## Calculated maximum atomic spin moments of crystals that contain vanadium

The maximum atomic spin moments given below for 11 crystals that contain vanadium were obtained from PBEsol calculations performed with VASP. The mean atomic mass is fixed by the chemical formula and is therefore not a result of the calculations.

| crystal | structure | max. spin moment of an atom (μB) | mean atomic mass (u) |
|---|---|---|---|
| VBiTe4 | P2/m | 1.087 | 128.39 |
| TiV3Mn4B4 | Amm2 | 0.448 | 38.64 |
| VMoN2 | P3m1 | 0.073 | 43.73 |
| TaVO4 | Cmc2_1 | 1.872 | 49.31 |
| TiVFeO5 | Amm2 | 3.536 | 29.33 |
| TiV2RuO8 | Cm | 0.281 | 31.57 |
| HfVS4 | P2_1/c | 1.058 | 59.61 |
| Li2VAlO4 | Pmmn | 1.773 | 19.48 |
| VBiO3 | P4mm | 1.609 | 61.58 |
| Cs3VCr2F12 | Amm2 | 2.820 | 43.42 |
| TiV3O6 | R3 | 1.493 | 29.67 |

Within this set, the mean atomic mass shows no systematic dependence on the maximum atomic spin moment. The values of maximum atomic spin moment span the interval between 0.073 μB, for VMoN2, and 3.536 μB, for TiVFeO5.

The calculations say nothing about whether all of these crystals can be made. Some of them have so far been described only on paper.